# Crystals of space group I-4m2: basal-plane lattice thermal conductivity at 300 K and Debye temperature

Each row is one of 10 crystals of space group I-4m2. The columns hold basal-plane lattice thermal conductivity at 300 K and Debye temperature. The values come from PET-OMAD-S calculations run in UPET 0.3.1.

```json
[
  {"crystal": "Mg2Zn2CdTe5", "basal-plane lattice thermal conductivity at 300 K (W/(m K))": 6.87, "elastic Debye temperature (K)": 188.3},
  {"crystal": "Mg2Zn2CdSe5", "basal-plane lattice thermal conductivity at 300 K (W/(m K))": 7.33, "elastic Debye temperature (K)": 228.6},
  {"crystal": "Mg2Zn2CdS5", "basal-plane lattice thermal conductivity at 300 K (W/(m K))": 11.99, "elastic Debye temperature (K)": 302.5},
  {"crystal": "AlIn2SbP2", "basal-plane lattice thermal conductivity at 300 K (W/(m K))": 12.48, "elastic Debye temperature (K)": 243.8},
  {"crystal": "AlGa2SbP2", "basal-plane lattice thermal conductivity at 300 K (W/(m K))": 20.92, "elastic Debye temperature (K)": 338.3},
  {"crystal": "Al2InAsP2", "basal-plane lattice thermal conductivity at 300 K (W/(m K))": 27.14, "elastic Debye temperature (K)": 356.8},
  {"crystal": "AlGa2As3", "basal-plane lattice thermal conductivity at 300 K (W/(m K))": 28.59, "elastic Debye temperature (K)": 324.6},
  {"crystal": "AlGa2Sb3", "basal-plane lattice thermal conductivity at 300 K (W/(m K))": 29.85, "elastic Debye temperature (K)": 249.5},
  {"crystal": "AlIn2P3", "basal-plane lattice thermal conductivity at 300 K (W/(m K))": 32.45, "elastic Debye temperature (K)": 332.4},
  {"crystal": "Al3As2P", "basal-plane lattice thermal conductivity at 300 K (W/(m K))": 44.80, "elastic Debye temperature (K)": 398.6}
]
```

The basal-plane lattice thermal conductivity at 300 K ranges from 6.87 W/(m K) for Mg2Zn2CdTe5 to 44.80 W/(m K) for Al3As2P. Where the basal-plane lattice thermal conductivity at 300 K is higher, the Debye temperature is usually higher too. Compare AlGa2Sb3 with AlGa2SbP2. The basal-plane lattice thermal conductivity at 300 K of AlGa2Sb3, 29.85 W/(m K), is higher than the 20.92 W/(m K) of AlGa2SbP2. The Debye temperature of AlGa2Sb3, 249.5 K, is lower than the 338.3 K of AlGa2SbP2. This goes against the tendency. AlIn2P3 and Al2InAsP2 are a further exception. AlIn2P3 has the higher basal-plane lattice thermal conductivity at 300 K, at 32.45 W/(m K) against 27.14 W/(m K). Its Debye temperature is still lower, at 332.4 K against 356.8 K. The 3 crystals that contain cadmium have a mean basal-plane lattice thermal conductivity at 300 K of 8.73 W/(m K). The others have a mean of 28.03 W/(m K). The series Mg2Zn2CdS5 11.99 W/(m K), Mg2Zn2CdSe5 7.33 W/(m K), Mg2Zn2CdTe5 6.87 W/(m K) replaces one element by the next one down its group. Each step lowers the basal-plane lattice thermal conductivity at 300 K.